We calculated the band gap, ionisation energy and electron affinity of 6 sheets that contain sulfur with LDA in Quantum ESPRESSO, and the table collects the results. The structures used here had first been relaxed with PBE+D3(BJ).

| crystal | form | band gap (eV) | ionisation energy (eV) | electron affinity (eV) |
|---|---|---|---|---|
| ZrS2 | 5 layers | 0.7 | 6.4 | 5.714 |
| SnS2 | turned 180°, S over S | 1.3 | 6.9 | 5.638 |
| PtS2 | 3 layers | 0.5 | 5.6 | 5.131 |
| InS | parallel, S over S | 1.3 | 6.4 | 5.061 |
| WS2 | turned 180°, S over W | 1.3 | 5.5 | 4.211 |
| MgAl2S4 | 2 layers | 1.9 | 5.5 | 3.623 |

The band gap and the electron affinity tend to move in opposite directions: a larger band gap usually means a smaller electron affinity. ZrS2 and PtS2 go against this tendency: ZrS2 has the larger band gap (0.7 eV against 0.5 eV), yet its electron affinity, 5.714 eV, is larger than that of PtS2, 5.131 eV. MgAl2S4 has the largest band gap in the table, 1.9 eV, and PtS2 the smallest, 0.5 eV.